Formation energy, volume per atom and density of states near the Fermi level of crystals that contain tungsten

This table contains 9 crystals that contain tungsten. Their formation energy, volume per atom and density of states near the Fermi level were not taken from experiment but calculated with PBEsol in ABINIT.

| crystal | structure | formation energy (eV/atom) | volume per atom (Å³) | DOS within 0.2 eV of the Fermi level (states/eV per atom) |
|---|---|---|---|---|
| AgWO3 | cubic perovskite | -1.475 | 11.724 | 0.22 |
| TiWN2 | P-6m2 | -1.237 | 9.739 | 0.22 |
| ZrAlWC | P6_3mc | -0.432 | 14.693 | 0.46 |
| W5Mo3 | P4/mmm | -0.008 | 15.561 | 0.48 |
| TaNbRuW | F-43m | -0.113 | 15.848 | 0.51 |
| Al5RhWMo | P4/mmm | -0.164 | 14.720 | 0.72 |
| TaRuW2 | F-43m | -0.037 | 15.574 | 0.74 |
| WMo | R-3m | 0.400 | 15.956 | 0.76 |
| WN | zinc blende | 0.045 | 12.335 | 0.92 |

The formation energy and the volume per atom largely increase together: the larger the volume per atom, the higher the formation energy in most cases. One deviation is found for TaNbRuW and WN. The volume per atom is 15.848 Å³ for TaNbRuW and 12.335 Å³ for WN, while the formation energy is -0.113 eV/atom and 0.045 eV/atom, so the formation energy of TaNbRuW is lower despite its larger volume per atom. Of the crystals listed, 3 contain molybdenum. Their mean volume per atom is 15.412 Å³, against 13.319 Å³ for the remaining entries.